For 6 point defects in crystals that contain oxygen, the table gives the distance to the site's neighbours, substitution energy and change in volume per atom as calculated with PET-OMat-S using UPET.

```
crystal    crystal structure                      defect  mean distance to neighbours (Å)  substitution energy (eV)  change in volume (%)
SiO2                P4_2/mnm  Na-doped, cell of 48 atoms                             2.07                      10.4                   3.3
LaCuSO                P4/nmm  Te-doped, cell of 32 atoms                             2.68                       0.8                   2.7
AlGaIn2O6              P-6m2  Zr-doped, cell of 30 atoms                             2.17                      −4.1                   0.3
Ta2O5                   Cmmm  Nb-doped, cell of 28 atoms                             2.03                       1.2                   0.3
Sr2ZrTiO6               I4/m  Sb-doped, cell of 40 atoms                             2.02                       6.4                  −0.7
SbO2                    C2/c  Se-doped, cell of 36 atoms                             1.94                       3.1                  −0.8
```

As a rule, the distance to the site's neighbours is larger where the change in volume per atom is larger, with some exceptions. Na-doped SiO2 has a larger change in volume per atom than Te-doped LaCuSO (3.3 % against 2.7 %). Its distance to the site's neighbours, at 2.07 Å, is nevertheless smaller than the 2.68 Å of Te-doped LaCuSO. At 2.68 Å, the distance to the site's neighbours of Te-doped LaCuSO is the largest in the table. That of Se-doped SbO2, at 1.94 Å, is the smallest.

Each defect is neutral, and its energy is for atoms exchanged with the pure elements.